**Tabulated effective hole mass, band gap and effective electron mass for crystals that contain oxygen**

In the table that follows, 6 crystals that contain oxygen are listed together with their effective hole mass, band gap and effective electron mass, as calculated with PBEsol in GPAW 26.7.0. No calculation enters the mean atomic mass, which is fixed by the formula of each crystal.

```
crystal,structure,hole mass (mₑ),band gap (eV),electron mass (mₑ),mean atomic mass (u)
Ca2TiPtO6,C2/m,2.8,1.17,0.8,41.91
Bi2TeO6,R-3,5.2,2.73,0.6,71.28
BaHfBi2O6,R32,0.5,0.55,0.5,82.98
HfSi2GeO8,Pmm2,1.6,2.78,0.4,36.27
Mg2Zn3O5,Imm2,1.2,1.35,0.2,32.47
Ca6TiO8,Fm-3m,1.2,3.53,1.3,27.76
```

Among the crystals listed, Ca6TiO8 has the largest band gap, at 3.53 eV, whereas the smallest band gap, 0.55 eV, belongs to BaHfBi2O6. A tendency is seen for the band gap to decrease as the mean atomic mass increases: crystals with a higher mean atomic mass mostly show a smaller band gap. The tendency does not hold for Bi2TeO6 and Ca2TiPtO6. Here Bi2TeO6 has the higher mean atomic mass (71.28 u, against 41.91 u for Ca2TiPtO6), but its band gap, 2.73 eV, is larger than the 1.17 eV found for Ca2TiPtO6.